We calculated the mean nearest-neighbour distance, minimum optical phonon frequency and density of 7 elemental crystals with revPBE+D3(BJ), using CP2K. The results are collected in the table.

<table>
<tr><th>crystal</th><th>structure</th><th>mean nearest-neighbour distance (Å)</th><th>min. optical phonon at Γ (cm⁻¹)</th><th>density (g/cm³)</th></tr>
<tr><td>La</td><td>hcp</td><td>3.723</td><td>23</td><td>6.31</td></tr>
<tr><td>Tl</td><td>hcp</td><td>3.405</td><td>37</td><td>11.48</td></tr>
<tr><td>Cd</td><td>hcp</td><td>2.946</td><td>37</td><td>8.87</td></tr>
<tr><td>Ag</td><td>hcp</td><td>2.866</td><td>77</td><td>10.75</td></tr>
<tr><td>Te</td><td>P3_221</td><td>2.931</td><td>83</td><td>6.70</td></tr>
<tr><td>Se</td><td>P3_121</td><td>2.455</td><td>136</td><td>5.68</td></tr>
<tr><td>Se</td><td>P3_221</td><td>2.469</td><td>138</td><td>5.65</td></tr>
</table>

As a rule, the mean nearest-neighbour distance is smaller where the minimum optical phonon frequency is higher, though the rule is not strict. Compare Te with Ag. The minimum optical phonon frequency of Te is higher (83 cm⁻¹ against 77 cm⁻¹), while its mean nearest-neighbour distance is larger (2.931 Å against 2.866 Å), contrary to the tendency. The minimum optical phonon frequency ranges from 23 cm⁻¹ for La to 138 cm⁻¹ for Se (P3_221).